Calculations with HLE17 in VASP 6.6.1 gave the effective electron mass, minimum direct gap and effective hole mass shown below for 7 crystals that contain selenium. Before these calculations, all structures had been relaxed with PBEsol. Mean atomic mass is derived from the formula, not from the calculations.

```
crystal,mean atomic mass (u),electron mass (mₑ),minimum direct gap (eV),hole mass (mₑ)
Zn3PbSe2S2 (Cmm2),78.2,0.340,2.485,1.02
Zn3SnSe2S2 (Cmm2),67.1,0.332,2.265,0.91
MgZn3Se2S2 (Cmm2),55.3,0.223,2.897,0.53
Zn3CdSe2S2 (Cmm2),66.3,0.194,2.338,0.47
ZnAlSbSe (R3m),73.3,0.161,0.900,0.25
AlCdSbSe (R3m),85.0,0.134,1.216,0.24
AlHgSbSe (R3m),107.1,0.069,0.458,0.18
```

Crystals with a larger effective electron mass mostly have a larger minimum direct gap as well. One exception is Zn3PbSe2S2 against MgZn3Se2S2: Zn3PbSe2S2 has the larger effective electron mass (0.340 mₑ against 0.223 mₑ), yet its minimum direct gap is smaller (2.485 eV against 2.897 eV). Averaged over the 4 crystals that contain sulfur, the minimum direct gap is 2.496 eV. Over the remaining crystals it is 0.858 eV. Of all entries, MgZn3Se2S2 has the largest minimum direct gap (2.897 eV). The smallest belongs to AlHgSbSe (0.458 eV).